Point defects in crystals that contain nitrogen: distance to the site's neighbours, change in volume per atom and substitution energy

We calculated the distance to the site's neighbours, change in volume per atom and substitution energy of 9 point defects in crystals that contain nitrogen with PET-OMat-S in UPET 0.3.1, and the results are listed below.

| crystal | crystal structure | defect | mean distance to neighbours (Å) | change in volume (%) | substitution energy (eV) |
|---|---|---|---|---|---|
| TaNb2N3 | P-6m2 | Sb-doped, cell of 24 atoms | 2.414 | 2.339 | 5.5 |
| NbCrN | P4/nmm | Sb-doped, cell of 24 atoms | 2.407 | 2.407 | 5.0 |
| GaInN2 | P3m1 | P-doped, cell of 36 atoms | 2.347 | 3.413 | 0.7 |
| ZrHfN2 | P4/mmm | B-doped, cell of 32 atoms | 2.292 | 1.275 | 2.2 |
| Ta2NbN3 | P-62c | Zr-doped, cell of 36 atoms | 2.243 | 0.786 | −1.0 |
| TaNb4N5 | P-6m2 | C-doped, cell of 40 atoms | 2.241 | 0.258 | 1.4 |
| InN | wurtzite | Mn-doped, cell of 36 atoms | 2.006 | −1.299 | 0.5 |
| ZnGeN2 | P3m1 | Fe-doped, cell of 36 atoms | 1.997 | −0.379 | 1.0 |
| In2BP2N | P3m1 | Ge-doped, cell of 24 atoms | 1.922 | 5.162 | 0.0 |

Looking down the substitution energy column, the largest value belongs to Sb-doped TaNb2N3 (5.5 eV) and the smallest to Zr-doped Ta2NbN3 (−1.0 eV). If you sort the crystals by substitution energy, the distance to the site's neighbours generally climbs along with it, if not at every single step. Not every crystal fits, though. Fe-doped ZnGeN2 has a higher substitution energy than Zr-doped Ta2NbN3 (1.0 eV against −1.0 eV), yet a smaller distance to the site's neighbours (1.997 Å against 2.243 Å). The 3 crystals that contain indium have a mean substitution energy of 0.4 eV. The others average 2.4 eV.